## Calculated volume per atom and density of crystals that contain manganese

Listed below are the volume per atom and density of 11 crystals that contain manganese. The numbers come from calculations with LDA as the method and Quantum ESPRESSO as the code. The column of mean atomic mass comes from the formula, not from the calculations.

| crystal | structure | volume per atom (Å³) | mean atomic mass (u) | density (g/cm³) |
|---|---|---|---|---|
| MnCoP | Pnma | 10.4 | 48.3 | 7.690 |
| Ti2MnO4 | F-43m | 10.5 | 30.7 | 4.870 |
| La2MnCoO6 | Fm-3m | 10.6 | 48.8 | 7.606 |
| MnCuP | Pnma | 10.9 | 49.8 | 7.562 |
| TiMn2AuO4 | Pmmm | 11.1 | 52.3 | 7.806 |
| MnCrGe2 | Heusler | 12.2 | 63.0 | 8.563 |
| MnS2 | Pa-3 | 13.1 | 39.7 | 5.039 |
| ZrMn4Al8 | I4/mmm | 13.5 | 40.5 | 4.992 |
| MnSe2 | Pa-3 | 15.8 | 71.0 | 7.463 |
| Zr12MnCoTe4 | P-62m | 20.1 | 95.5 | 7.901 |
| MnBi | NiAs type | 20.7 | 132.0 | 10.564 |

In most pairs of crystals, the one with the larger volume per atom also has the higher mean atomic mass. The tendency does not hold for MnS2 compared with La2MnCoO6. With 13.1 Å³ its volume per atom is larger than the 10.6 Å³ of La2MnCoO6, while its mean atomic mass of 39.7 u is lower than 48.8 u.

Not all of the crystals here are known to be makeable. Some exist only on paper, and the calculations do not settle the question.